# Calculated maximum gap near the Fermi level and defect formation energy of copper vacancies

The table lists the maximum gap near the Fermi level and defect formation energy of 15 copper vacancies, calculated with PBEsol in GPAW.

| crystal | crystal structure | defect | max. gap near the Fermi level (eV) | defect formation energy (eV) |
|---|---|---|---|---|
| Cu4IBr3 | P-43m | Cu vacancy, cell of 31 atoms | 0.82 | -0.7 |
| YCu3Te3 | R-3 | Cu vacancy, cell of 27 atoms | 0.47 | -0.1 |
| CuAuO | Cmme | Cu vacancy, cell of 23 atoms | 0.22 | 0.1 |
| Cu7AgO4 | P2/m | Cu vacancy (site 3 of 4), cell of 23 atoms | 0.52 | 0.4 |
| GaCuSe2 | I-42d | Cu vacancy, cell of 31 atoms | 0.37 | 0.4 |
| Zn2InCuSe4 | I-42m | Cu vacancy, cell of 31 atoms | 0.58 | 0.7 |
| Cu2ZnSnS4 | I-4 | Cu vacancy (site 2 of 2), cell of 31 atoms | 0.37 | 0.8 |
| GaCuS2 | I-42d | Cu vacancy, cell of 31 atoms | 0.98 | 0.9 |
| LiIn2CuSe4 | I-4 | Cu vacancy, cell of 31 atoms | 0.73 | 0.9 |
| SrLuCuS3 | Cmcm | Cu vacancy, cell of 35 atoms | 1.25 | 1.1 |
| AlInCu2O4 | P-3m1 | Cu vacancy, cell of 31 atoms | 1.16 | 1.2 |
| NaCuO | I4/mmm | Cu vacancy, cell of 35 atoms | 1.39 | 1.3 |
| Ba2CuClO2 | R-3m | Cu vacancy, cell of 23 atoms | 2.53 | 2.0 |
| Ba2ScCuO4 | P4/mmm | Cu vacancy, cell of 31 atoms | 2.28 | 2.0 |
| CuSnF6 | P-1 | Cu vacancy, cell of 31 atoms | 2.89 | 4.4 |

Values of the maximum gap near the Fermi level range from 0.22 eV for the Cu vacancy in CuAuO to 2.89 eV for the Cu vacancy in CuSnF6. The defect formation energy and the maximum gap near the Fermi level tend to rise together, with a higher defect formation energy usually accompanied by a larger maximum gap near the Fermi level. One departure from this is found for the Cu vacancy in Cu2ZnSnS4 compared with the Cu vacancy in Cu4IBr3. The defect formation energy is higher for the Cu vacancy in Cu2ZnSnS4 (0.8 eV against -0.7 eV), but the maximum gap near the Fermi level is smaller (0.37 eV against 0.82 eV).